## Crystals that contain tellurium: calculated density and mean nearest-neighbour distance

For 15 crystals that contain tellurium, the table gives the density and mean nearest-neighbour distance. These values come from calculations with PW91, carried out in GPAW. The mean atomic mass comes straight from the formula and is not an outcome of the calculations.

| crystal | density (g/cm³) | mean nearest-neighbour distance (Å) | mean atomic mass (u) |
|---|---|---|---|
| Li2Be2TeC (P4mm) | 3.584 | 2.145 | 28.59 |
| Na2Te (antifluorite) | 2.931 | 3.173 | 57.86 |
| Zn4TeSeS2 (P3m1) | 4.782 | 2.412 | 66.53 |
| ScTe (NiAs type) | 5.597 | 2.948 | 86.28 |
| NiTe (NiAs type) | 8.355 | 2.658 | 93.15 |
| ZnCu2GeTe4 (I-42m) | 5.771 | 2.600 | 96.94 |
| FeTe2 (Pnnm) | 8.083 | 2.556 | 103.68 |
| ScGeSbTe4 (I-4m2) | 5.739 | 2.954 | 107.11 |
| InCuTe2 (I-42d) | 5.800 | 2.665 | 108.39 |
| SnTe (rock salt) | 6.259 | 3.197 | 123.16 |
| CdHgTeSe (Pmm2) | 6.522 | 2.746 | 129.89 |
| Pb4TeS3 (Pm-3m) | 7.467 | 3.081 | 131.57 |
| Pb2TeSe (P4/mmm) | 7.909 | 3.194 | 155.24 |
| HgTe (CsCl type) | 9.886 | 3.296 | 164.09 |
| HgTe (zinc blende) | 7.436 | 2.877 | 164.09 |

The highest density in the table belongs to HgTe (CsCl type), at 9.886 g/cm³, and the lowest to Na2Te, at 2.931 g/cm³. As a rule, though not a strict one, the crystals with a higher mean atomic mass are also those with a higher density. The tendency does not always hold. For SnTe the mean atomic mass is 123.16 u, for NiTe it is 93.15 u. The density of SnTe is 6.259 g/cm³, which is lower than the 8.355 g/cm³ of NiTe. In SnTe the atoms are heavier than in NiTe, yet SnTe is the less dense of the two. The larger volume per atom, 32.675 Å³ against 18.512 Å³, explains this fully, because density is the mean atomic mass over the volume per atom. Averaged over the 3 crystals that contain mercury, the density comes to 7.948 g/cm³. For the remaining crystals the mean is 6.023 g/cm³.